For this comparison I took 11 crystals of space group P4/mmm that contain oxygen and calculated their band gaps with HSE06, using VASP. The atomic positions and cells had been relaxed with PBEsol before I ran these calculations. No calculation lies behind the mean atomic mass. The formula fixes it.

```
crystal     mean atomic mass (u)  band gap (eV)
SrTi2PbO6                     49           3.23
Ca2TiSnO6                     34           3.33
Ba2SrSn3O9                    57           2.64
SrCaW2O6                      59           0.00
NaLaTi2O6                     35           3.41
NaNbSO2                       36           1.59
NaScTi2O6                     26           2.89
Ba2NbRuO6                     56           0.00
ZrHf2Pb3O9                    81           3.50
Sr2TiRuO6                     42           0.00
BaTiAl2O6                     34           1.31
```

Knowing the band gap of a crystal in this table does not help much in guessing its mean atomic mass.